Computed density of states near the Fermi level and net spin moment per atom across films with (001) faces

Calculated density of states near the Fermi level and net spin moment per atom for 11 films with (001) faces (PBE, FLEUR).

```
crystal	crystal structure	film	DOS within 0.2 eV of the Fermi level (states/eV per atom)	net moment per atom (μB)
NiCu3Pt(001)	–	13 Å, Ni at the surface	1.0	0.1
CoNiH2(001)	–	7 Å, Co at the surface	0.9	0.4
Ni3Pd2(001)	C2/m	10.9 Å	1.6	0.6
Co2Ni3H5(001)	–	9 Å, Co at the surface	0.8	0.3
MnFe2(001)	Fmmm	6.0 Å	1.4	1.8
Ag3Ir2(001)	–	10 Å, Ir at the surface	1.1	0.5
AlCo2Ru2(001)	–	7 Å, Co at the surface	1.5	1.2
FeCo(001)	Imma	16.1 Å	0.7	2.2
Mn2As(001)	P4/nmm	19.0 Å	0.9	1.7
Fe2Au3(001)	–	10 Å, Fe at the surface	1.1	1.3
Mn2Fe2Ni(001)	–	7 Å, Mn at the surface	0.9	2.8
```

Between the net spin moment per atom and the density of states near the Fermi level there is no clear connection in this set. The largest net spin moment per atom in the table is that of Mn2Fe2Ni(001) (2.8 μB), the smallest that of NiCu3Pt(001) (0.1 μB). Mean net spin moment per atom: 2.0 μB for the 4 crystals that contain iron, 0.7 μB for the rest.